For 10 crystals that contain sulfur, the maximum zone-centre phonon frequency without LO shift, mean nearest-neighbour distance, band gap and minimum optical phonon frequency were calculated with PBEsol, using the unnamed code, and are collected in the table that follows.

| crystal | max. phonon at Γ, no LO shift (cm⁻¹) | mean nearest-neighbour distance (Å) | band gap (eV) | min. optical phonon at Γ (cm⁻¹) |
|---|---|---|---|---|
| HgPb3Te3S (Pmm2) | 219.62 | 2.869 | 0.290 | 22.6 |
| Sn5PbS6 (C2/m) | 227.77 | 2.851 | 0.000 | −59.1 |
| ZnCd2Hg2S5 (Cm) | 307.44 | 2.446 | 0.423 | 25.6 |
| GaInAu2S4 (I-4) | 328.14 | 2.369 | 0.000 | −25.5 |
| Ca3SiS (P3m1) | 330.13 | 2.866 | 0.734 | 69.8 |
| MgS (wurtzite) | 337.29 | 2.445 | 3.306 | 85.1 |
| Ge2Se3S (Fmm2) | 339.39 | 2.466 | 0.000 | −82.7 |
| Mg2SeS (R-3m) | 344.09 | 2.641 | 1.940 | 135.6 |
| MgZn4SeS4 (R3m) | 387.20 | 2.341 | 1.591 | 38.8 |
| BaTiS4 (C2/c) | 501.37 | 2.319 | 1.254 | 51.3 |

In most cases, the crystals whose mean nearest-neighbour distance is larger are those whose maximum zone-centre phonon frequency without LO shift is lower. Consider, as a counterexample, Mg2SeS and GaInAu2S4. The mean nearest-neighbour distance is 2.641 Å for Mg2SeS and 2.369 Å for GaInAu2S4, whereas the maximum zone-centre phonon frequency without LO shift is 344.09 cm⁻¹ and 328.14 cm⁻¹, so the maximum zone-centre phonon frequency without LO shift of Mg2SeS is higher despite its larger mean nearest-neighbour distance. Where the table lists a negative phonon frequency, the frequency is in fact imaginary. We conclude that the structure, as given, is not stable. Calculations such as these cannot tell us whether every crystal listed can actually be made, and some are known only on paper.